### Results for sheets that contain cadmium, minimum direct gap and layer spacing

Calculated minimum direct gap and layer spacing are given for 9 sheets that contain cadmium. The calculations were done with rev-vdW-DF2 in VASP.

| crystal | form | minimum direct gap (eV) | layer spacing (Å) |
|---|---|---|---|
| CdMoTeO6 | 2 layers | 3.1 | 9.09 |
| CdPb3O4 | 2 layers | 1.6 | 9.06 |
| CdSnSeS | 2 layers | 0.7 | 7.93 |
| CdSnS2 | 2 layers | 0.7 | 7.74 |
| CdI2 | 4 layers | 2.4 | 6.86 |
| CdSnI3Br | 2 layers | 2.1 | 6.86 |
| CdCl2 | 3 layers | 3.5 | 5.88 |
| CdSn5O6 | 2 layers | 0.7 | 4.81 |
| CdPbO2 | 4 layers | 1.4 | 4.04 |

The layer spacing ranges from 4.04 Å for CdPbO2 to 9.09 Å for CdMoTeO6. For these crystals, the layer spacing cannot be told from the minimum direct gap. No clear relation is found.